A table of point defects in crystals that contain molybdenum and their gap between filled and empty levels and maximum atomic spin moment

For a first look at point defects in crystals that contain molybdenum, the table shows the gap between filled and empty levels and maximum atomic spin moment of 16 of them, as calculated with r2SCAN in GPAW.

| crystal | crystal structure | defect | gap between filled and empty levels (eV) | max. spin moment of an atom (μB) |
|---|---|---|---|---|
| W2MoSe2S4 | – | 25% Fe, sheet | 0.000 | 2.41 |
| MoS2 | – | Mo-on-S antisite, sheet, cell of 36 atoms | 0.509 | 1.98 |
| Rb4MoS4 | P-43m | S vacancy, cell of 35 atoms | 0.573 | 1.79 |
| MoSi2 | P6_222 | Mn-doped, cell of 27 atoms | 0.000 | 1.62 |
| Sr2NiMoO6 | I4/m | 16.7% N | 0.000 | 0.98 |
| MoPO5 | P4/n | 5% N | 0.621 | 0.86 |
| MgMoO4 | P2/c | 12.5% P | 0.188 | 0.75 |
| MoSe2 | – | 25% V, sheet | 0.066 | 0.72 |
| W2Mo2Se3S5 | – | 16.7% I, sheet | 0.582 | 0.71 |
| Na2MoO4 | spinel | F-doped, cell of 28 atoms | 0.896 | 0.71 |
| MoSeS | – | 12.5% Cl, sheet | 0.318 | 0.68 |
| WMoO6 | P4mm | F interstitial, cell of 33 atoms | 0.145 | 0.55 |
| MoTe2 | – | 12.5% As, sheet | 0.171 | 0.24 |
| K2MoO4 | spinel | 25% V | 0.217 | 0.19 |
| MgZnMo2O8 | P2 | Ta-doped, cell of 24 atoms | 0.000 | 0.09 |
| BaMoO4 | I4_1/a | Na-doped, cell of 24 atoms | 0.000 | 0.08 |

The gap between filled and empty levels is almost equal for the S vacancy in Rb4MoS4 (0.573 eV) and W2Mo2Se3S5 with 16.7% I (0.582 eV). Their maximum atomic spin moment, however, differs clearly, with 1.79 μB for the S vacancy in Rb4MoS4 and 0.71 μB for W2Mo2Se3S5 with 16.7% I. The maximum atomic spin moment does not follow the gap between filled and empty levels in any clear way for these crystals.